Results for point defects in crystals that contain phosphorus: change in volume per atom, maximum gap near the Fermi level and distance to the site's neighbours

This table holds calculated change in volume per atom, maximum gap near the Fermi level and distance to the site's neighbours for 16 point defects in crystals that contain phosphorus. The method was LDA, run in GPAW 26.7.0.

```json
[
  {"crystal": "Al4As3P", "crystal structure": "Amm2", "defect": "Te-doped, cell of 32 atoms", "change in volume (%)": 1.75, "max. gap near the Fermi level (eV)": 1.26, "mean distance to neighbours (Å)": 2.671},
  {"crystal": "Al3GaP4", "crystal structure": "Cc", "defect": "12.5% C", "change in volume (%)": -6.20, "max. gap near the Fermi level (eV)": 1.17, "mean distance to neighbours (Å)": 2.002},
  {"crystal": "Al4GaP5", "crystal structure": "I-4", "defect": "Si-doped, cell of 30 atoms", "change in volume (%)": 0.86, "max. gap near the Fermi level (eV)": 1.17, "mean distance to neighbours (Å)": 2.402},
  {"crystal": "AlInAsP", "crystal structure": "R3m", "defect": "Se-doped, cell of 28 atoms", "change in volume (%)": 0.49, "max. gap near the Fermi level (eV)": 1.12, "mean distance to neighbours (Å)": 2.594},
  {"crystal": "BP", "crystal structure": "zinc blende", "defect": "S-doped, cell of 54 atoms", "change in volume (%)": -0.16, "max. gap near the Fermi level (eV)": 1.09, "mean distance to neighbours (Å)": 1.957},
  {"crystal": "MgGeP2", "crystal structure": "I-42d", "defect": "25% Ag", "change in volume (%)": -1.52, "max. gap near the Fermi level (eV)": 0.91, "mean distance to neighbours (Å)": 2.433},
  {"crystal": "AlGa2AsP2", "crystal structure": "P3m1", "defect": "S-doped, cell of 24 atoms", "change in volume (%)": 0.51, "max. gap near the Fermi level (eV)": 0.89, "mean distance to neighbours (Å)": 2.438},
  {"crystal": "Li4Zn4AsP3", "crystal structure": "P-43m", "defect": "Al-doped, cell of 24 atoms", "change in volume (%)": 0.60, "max. gap near the Fermi level (eV)": 0.81, "mean distance to neighbours (Å)": 2.707},
  {"crystal": "GaIn3P4", "crystal structure": "P-43m", "defect": "6.25% Te", "change in volume (%)": 2.88, "max. gap near the Fermi level (eV)": 0.67, "mean distance to neighbours (Å)": 2.777},
  {"crystal": "AlIn2AsP2", "crystal structure": "P3m1", "defect": "Te-doped, cell of 24 atoms", "change in volume (%)": 2.40, "max. gap near the Fermi level (eV)": 0.65, "mean distance to neighbours (Å)": 2.792},
  {"crystal": "NaGe3P3", "crystal structure": "Pmc2_1", "defect": "Sr-doped, cell of 28 atoms", "change in volume (%)": 0.93, "max. gap near the Fermi level (eV)": 0.61, "mean distance to neighbours (Å)": 3.057},
  {"crystal": "AlGa3As2P2", "crystal structure": "Pm", "defect": "16.7% Si, +1.6% biaxial strain in the (001) plane", "change in volume (%)": -1.14, "max. gap near the Fermi level (eV)": 0.56, "mean distance to neighbours (Å)": 2.335},
  {"crystal": "InP", "crystal structure": "zinc blende", "defect": "Hg-doped, cell of 32 atoms", "change in volume (%)": -0.28, "max. gap near the Fermi level (eV)": 0.51, "mean distance to neighbours (Å)": 2.504},
  {"crystal": "ZnSnP2", "crystal structure": "I-42d", "defect": "Au-doped, cell of 32 atoms", "change in volume (%)": 0.52, "max. gap near the Fermi level (eV)": 0.49, "mean distance to neighbours (Å)": 2.387},
  {"crystal": "Al2In2As3P", "crystal structure": "Pm", "defect": "12.5% Pb", "change in volume (%)": 1.34, "max. gap near the Fermi level (eV)": 0.31, "mean distance to neighbours (Å)": 2.721},
  {"crystal": "NiSi3P4", "crystal structure": "I-42m", "defect": "Al-doped, cell of 32 atoms", "change in volume (%)": 0.88, "max. gap near the Fermi level (eV)": 0.23, "mean distance to neighbours (Å)": 2.330}
]
```

Te-doped Al4As3P has the largest maximum gap near the Fermi level in the table, at 1.26 eV. Al-doped NiSi3P4 has the smallest, at 0.23 eV. The table shows no clear relation between the change in volume per atom and the maximum gap near the Fermi level.